**Comparing mean nearest-neighbour distance and effective hole mass in crystals that contain gallium**

The table below lists the mean nearest-neighbour distance and effective hole mass of 14 crystals that contain gallium. All values were calculated with LDA in CP2K.

| crystal | mean nearest-neighbour distance (Å) | hole mass (mₑ) |
|---|---|---|
| AlGa2SbAs2 (C2) | 2.4704 | 0.1 |
| AlGa2SbAs2 (Cm) | 2.4645 | 0.1 |
| GaIn3Se3S (P3m1) | 2.5553 | 0.1 |
| CaGaAsO (P6_3mc) | 2.1138 | 0.2 |
| Al5GaSb2P4 (Cm) | 2.3954 | 0.3 |
| Mg2GaAgSe4 (I-42m) | 2.4664 | 0.3 |
| YAl2GaN4 (C2/m) | 2.0370 | 0.5 |
| Sc3GaIn2N6 (P3m1) | 2.0557 | 0.6 |
| AlGaIn2S6 (R3) | 2.4285 | 0.6 |
| MgAlGa3CdS8 (R3m) | 2.4212 | 0.8 |
| Al2GaB3N6 (Amm2) | 1.6472 | 0.9 |
| Ga4N3F3 (C2) | 1.9403 | 1.1 |
| Y3GaN4 (P-43m) | 2.0975 | 1.4 |
| GaInO3 (Cm) | 1.9468 | 1.8 |

The mean nearest-neighbour distance spans a range from 1.6472 Å for Al2GaB3N6 up to 2.5553 Å for GaIn3Se3S. These are the smallest and largest values in the table. Comparing any two crystals in the table, the one with the larger effective hole mass will usually have the smaller mean nearest-neighbour distance. This is a general pattern rather than a rule without exceptions. AlGaIn2S6 does not follow this pattern. Its effective hole mass of 0.6 mₑ is larger than the 0.2 mₑ of CaGaAsO, yet its mean nearest-neighbour distance, 2.4285 Å, is larger than that of CaGaAsO (2.1138 Å).